## Calculated electron affinity and minimum direct gap of films with (11-20) faces

This section records the electron affinity and minimum direct gap calculated for 13 films with (11-20) faces. All values came from PBE+D3(BJ) calculations carried out in CP2K. Prior to these calculations, PBE had been used to relax the crystal structures.

```
crystal          crystal structure    film  electron affinity (eV)  minimum direct gap (eV)
KBrO3(11-20)                   R3m   6.0 Å                     2.2                     4.59
ZnCd2S3(11-20)                P3m1   4.1 Å                     3.8                     2.31
Al4GaP5(11-20)                 R3m   3.9 Å                     3.8                     2.29
Ga2CS(11-20)                   R3m   3.5 Å                     3.9                     1.81
GaIn4P5(11-20)                 R3m   8.3 Å                     4.1                     1.33
In2BAs3(11-20)                P3m1   8.1 Å                     4.1                     0.86
Zn2CdSe3(11-20)               P3m1   8.3 Å                     4.1                     1.63
Al4GaAs5(11-20)                R3m   8.1 Å                     4.2                     1.49
AlInAsP(11-20)                 R3m  10.3 Å                     4.2                     1.16
Al3As2P(11-20)                P3m1   8.0 Å                     4.3                     1.44
Al2AsP(11-20)                  R3m   7.9 Å                     4.4                     1.59
CuInS2(11-20)                 P3m1   7.9 Å                     4.6                     0.35
GaAlAs2(11-20)                 R3m   6.1 Å                     4.8                     0.53
```

Crystals with a larger minimum direct gap tended to have a smaller electron affinity. One exception was Al2AsP(11-20), whose minimum direct gap of 1.59 eV was larger than the 0.86 eV of In2BAs3(11-20), while its electron affinity, 4.4 eV, was larger than that of In2BAs3(11-20), 4.1 eV. No crystal in the table exceeded KBrO3(11-20) in minimum direct gap (4.59 eV), and none fell below CuInS2(11-20) (0.35 eV).